Calculations with LDA in GPAW gave the band gaps of the 11 crystals that contain barium listed here. Before these calculations, all structures had been relaxed using r2SCAN. The mean atomic mass listed for each crystal followed from its formula and was not computed.

| crystal | mean atomic mass (u) | band gap (eV) |
|---|---|---|
| BaSrZrHfO6 (P4/mmm) | 59 | 3.24 |
| Ba2HfPbO6 (P4/mmm) | 76 | 1.46 |
| Ba3Ca (Fm-3m) | 113 | 0.00 |
| BaAg2GeS4 (I-42m) | 69 | 0.37 |
| Ba2BrN (R-3m) | 92 | 0.99 |
| Ba3Ca (P6_3/mmc) | 113 | 0.00 |
| Ba3HfSn2O9 (P-3m1) | 65 | 2.50 |
| BaNiCu2 (R3m) | 81 | 0.00 |
| BaNiS3 (P6_3/mmc) | 58 | 0.00 |
| Ba2TiSnO6 (Fm-3m) | 54 | 2.85 |
| BaSrTiSnO6 (Pmmm) | 49 | 2.60 |

A larger band gap mostly went together with a lower mean atomic mass. Not every crystal followed this tendency. Ba2HfPbO6, with a band gap of 1.46 eV, had a larger band gap than BaNiS3 (0.00 eV), yet its mean atomic mass of 76 u was higher than the 58 u of BaNiS3. For the 5 crystals that contain oxygen, the mean band gap came to 2.53 eV. The remaining crystals averaged 0.23 eV.

Calculations with LDA usually underestimate band gaps compared with measurement, so the values here were expected to be too small.